In this experiment the formation energy, density and minimum direct gap of 6 crystals that contain oxygen were computed with r2SCAN+rVV10, and the unnamed code was used for all runs. The table collects the results.

| crystal | formation energy (eV/atom) | density (g/cm³) | minimum direct gap (eV) |
|---|---|---|---|
| La2O3 (R-3) | -3.6162 | 5.8 | 4.16 |
| SrZrAl2O6 (P4/mmm) | -3.3037 | 5.5 | 2.74 |
| Zr2GeSnO8 (I-4) | -2.8443 | 6.4 | 4.37 |
| TaAgO3 (Cmcm) | -2.0695 | 6.6 | 2.02 |
| ZnCdO2 (P-4m2) | -1.3964 | 6.4 | 0.32 |
| ZnGeO2 (P4mm) | -1.1164 | 4.9 | 2.17 |

No crystal here exceeds ZnGeO2 in formation energy, which reaches -1.1164 eV/atom, and none falls below La2O3, which comes to -3.6162 eV/atom. As a rule, where the formation energy is higher, the minimum direct gap is smaller. Zr2GeSnO8 and La2O3 go against this tendency: Zr2GeSnO8 has the higher formation energy (-2.8443 eV/atom against -3.6162 eV/atom), yet its minimum direct gap is larger, 4.37 eV against 4.16 eV.